The lattice parameter b and volume per atom given here for 9 crystals of space group P2_1/m that contain germanium were obtained by calculation, using PBE as implemented in Quantum ESPRESSO 7.5. Please keep in mind that the mean atomic mass follows from the formula alone and did not come out of the calculations. PBE usually gives volumes slightly larger than measured, and so densities slightly too low.

| crystal | b (Å) | volume per atom (Å³) | mean atomic mass (u) |
|---|---|---|---|
| Si2GeN4 | 2.9854 | 11.3 | 26.40 |
| MgGeO2 | 3.1829 | 14.2 | 32.23 |
| Si2GeP4 | 3.7302 | 22.6 | 36.10 |
| SiGe | 3.9649 | 22.0 | 50.36 |
| Ti2Ni2SiGe | 3.7021 | 13.6 | 52.31 |
| MoSiGe | 3.4089 | 15.1 | 65.55 |
| NiPtSiGe | 3.5507 | 14.6 | 88.62 |
| NiPtGe2 | 3.6390 | 15.3 | 99.76 |
| Pt2SiGe | 3.6686 | 16.1 | 122.72 |

Of all crystals in the table, SiGe has the largest lattice parameter b (3.9649 Å) and Si2GeN4 the smallest (2.9854 Å). The volume per atom and the lattice parameter b tend to go together in this table: a larger volume per atom usually comes with a larger lattice parameter b. Not every pair follows the trend. MoSiGe, whose volume per atom is larger than that of Ti2Ni2SiGe (15.1 Å³ versus 13.6 Å³), has a lattice parameter b of 3.4089 Å, which is smaller than the 3.7021 Å found for Ti2Ni2SiGe.